# Minimum direct gaps across crystals of space group R-3m

For 9 crystals of space group R-3m, we calculated the minimum direct gaps with LDA in Quantum ESPRESSO, and the results are gathered in the table below. The crystal structures used here had been relaxed beforehand with PBEsol. The mean atomic mass is not a calculated result. It follows directly from the chemical formula.

| crystal | minimum direct gap (eV) | mean atomic mass (u) |
|---|---|---|
| Pb2TeSe | 0.388 | 155 |
| BaP2C | 0.644 | 53 |
| SiGe | 0.348 | 50 |
| K4BeAs2 | 0.823 | 45 |
| Mg6As3P | 0.656 | 40 |
| Sc4InN5 | 1.295 | 36 |
| GaAlN2 | 2.633 | 31 |
| KScO2 | 4.008 | 29 |
| Al4C3 | 1.996 | 21 |

For the minimum direct gap, the two extremes are KScO2, at 4.008 eV, and SiGe, at 0.348 eV. There is a general tendency for the minimum direct gap to be smaller in crystals whose mean atomic mass is higher. An exception appears with Pb2TeSe and SiGe. The minimum direct gap of Pb2TeSe is larger (0.388 eV, against 0.348 eV for SiGe), even though Pb2TeSe has the higher mean atomic mass (155 u, against 50 u).